The table lists the effective electron mass and band gap of 7 crystals that contain oxygen, calculated with LDA+U in GPAW. Prior to these calculations, all structures were relaxed with PBE. The mean atomic mass is not a result of the calculations but follows directly from the chemical formula.

```
crystal             electron mass (mₑ)  band gap (eV)  mean atomic mass (u)
InFeBi2O6 (R3)                   2.201            2.0                    68
SnO2 (rutile)                    0.137            0.3                    50
ScCuSn2O6 (R3)                   0.276            0.5                    44
Li6HgO4 (P4_2/nmc)               0.535            1.8                    28
Li6CdO4 (P4_2/nmc)               0.534            2.7                    20
Li6ZnO4 (P4_2/nmc)               0.583            3.5                    16
Li6CoO4 (P4_2/nmc)               1.737            2.1                    15
```

A higher mean atomic mass is, for most entries, accompanied by a smaller band gap. This does not apply to every pair. InFeBi2O6 has a higher mean atomic mass than ScCuSn2O6 (68 u and 44 u) and nevertheless a larger band gap (2.0 eV and 0.5 eV). The band gap ranges from 0.3 eV for SnO2 to 3.5 eV for Li6ZnO4. The band gap decreases steadily along the series Li6ZnO4 3.5 eV, Li6CdO4 2.7 eV, Li6HgO4 1.8 eV, which descends one group of the periodic table.